**Single layers and their band gap, electron affinity and energy above the bulk**

Listed here are 6 single layers with their band gap, electron affinity and energy above the bulk. All values were calculated with rVV10 in VASP 6.6.1.

```
crystal    band gap (eV)  electron affinity (eV)  energy above the bulk (J/m²)
PbO                 2.46                   2.286                           0.4
AsSe2               1.43                   3.905                           0.4
BiSe2               1.05                   4.432                           0.5
SbSe2               1.02                   4.232                           0.5
GaAsP2Se6           0.89                   4.437                           0.3
AlB3P4              0.48                   4.948                           0.4
```

For electron affinity, the extremes are AlB3P4 with 4.948 eV and PbO with 2.286 eV. In general, a larger electron affinity goes with a smaller band gap in this table, though not in every case. For BiSe2 and SbSe2, the tendency is reversed. Although BiSe2 has the larger electron affinity (4.432 eV against 4.232 eV), its band gap of 1.05 eV is larger than that of SbSe2, 1.02 eV.